We calculated the density of states near the Fermi level and formation energy of 7 crystals that contain nitrogen at the PBEsol level with Quantum ESPRESSO 7.5. The values are listed in the table below.

| crystal | structure | DOS within 0.2 eV of the Fermi level (states/eV per atom) | formation energy (eV/atom) |
|---|---|---|---|
| HfTiCN | P3m1 | 0.56 | −0.8650 |
| Zr4CN | Cmmm | 0.63 | −1.0337 |
| HfNb2CN2 | P3m1 | 0.41 | −1.2263 |
| HfTa2Nb2N5 | I4mm | 0.36 | −1.3343 |
| Hf2Nb2CrN5 | R3m | 0.33 | −1.3792 |
| TiNbN2 | C2/m | 0.41 | −1.5953 |
| ZrHfN2 | I4_1/amd | 0.30 | −1.9670 |

Across the table, the formation energy is highest for HfTiCN (−0.8650 eV/atom) and lowest for ZrHfN2 (−1.9670 eV/atom). The density of states near the Fermi level and the formation energy are positively correlated in this set, in that a higher density of states near the Fermi level usually goes together with a higher formation energy.

The trend does not hold for TiNbN2 and HfTa2Nb2N5. The density of states near the Fermi level is higher for TiNbN2 (0.41 states/eV per atom) than for HfTa2Nb2N5 (0.36 states/eV per atom), but the formation energy of TiNbN2, −1.5953 eV/atom, is lower than the −1.3343 eV/atom of HfTa2Nb2N5. Of the crystals listed, 3 contain carbon. Their formation energy averages −1.0417 eV/atom, whereas the remaining crystals average −1.5690 eV/atom. The calculations say nothing about whether all of these crystals can be made. Some of them have so far been described only on paper.